Crystals of space group P-3m1: elastic constant C13, density, elastic constant C11 and elastic constant C44

Here are 18 crystals of space group P-3m1, each with its elastic constant C13, density, elastic constant C11 and elastic constant C44. None of these numbers is measured. They come from MACE-MPA-0 calculations that I ran in MACE.

```
crystal	C13 (GPa)	density (g/cm³)	C11 (GPa)	C44 (GPa)
GdSc2InO6	111.2	6.11	232	73.12
Al3GaCu4O8	86.5	5.23	253	36.30
Ag2Au3Pt4Sn3	78.7	14.56	149	3.59
NiCu3Pt2	112.5	13.22	307	59.14
Rb4CuIrC4	7.0	4.10	41	4.91
ZrTa2Ge3	121.2	9.97	206	112.98
Y2GaInO6	72.3	5.25	191	42.71
Mg2Cd4Se3S3	42.9	5.42	102	25.96
HfMoP2	164.7	8.92	270	182.99
Nb3CO2	192.0	7.93	353	41.98
Pb3SO2	61.8	9.11	73	9.06
ZrHfTaN3	239.6	11.79	432	135.97
TiZnAg2O4	68.2	6.37	172	17.73
LuY2N3	74.0	7.60	324	120.76
Ta2NbC3	253.6	12.05	625	232.98
Y2PTe2O	65.6	6.14	104	46.92
SnPb2S3	41.2	6.58	82	36.21
MgZn2Se3	41.4	5.49	118	33.43
```

Ta2NbC3 has the highest elastic constant C11 here (625 GPa), while Rb4CuIrC4 sits at the other end with 41 GPa. Crystals with a higher elastic constant C13 mostly turn out to have a higher elastic constant C11 as well.

The tendency does not hold for ZrTa2Ge3 compared with LuY2N3. Although the elastic constant C13 of ZrTa2Ge3 is higher (121.2 GPa against 74.0 GPa), its elastic constant C11, 206 GPa, is lower than the 324 GPa of LuY2N3. Splitting the table in two, I get a mean elastic constant C11 of 421 GPa for the 3 crystals that contain tantalum and of 185 GPa for the rest.

Calculations like these cannot tell us whether all of these crystals can actually be made, and some of them exist only on paper.